The table lists effective hole mass and density for 6 crystals that contain antimony, calculated with PBE+D3(BJ) in SIESTA. The calculations do not establish that these crystals can all be made. Some have never existed outside of paper.

\begin{tabular}{lrr}
\hline
crystal & hole mass (mₑ) & density (g/cm³) \\
\hline
Ba2NaLiSb2 (P-62m) & 0.2 & 4.63 \\
Al3GaSb2As2 (Pmm2) & 0.2 & 4.31 \\
CsSb2Se4 (P-1) & 0.6 & 5.39 \\
Al2Ga2InSb5 (Imm2) & 0.1 & 4.99 \\
Al2GaInSb2As2 (Pmm2) & 0.1 & 4.76 \\
Al3SbAsP (Cm) & 0.2 & 3.55 \\
\hline
\end{tabular}

The density and the effective hole mass show no clear relation in this table. Of the crystals listed, CsSb2Se4 has the highest density (5.39 g/cm³) and Al3SbAsP the lowest density (3.55 g/cm³).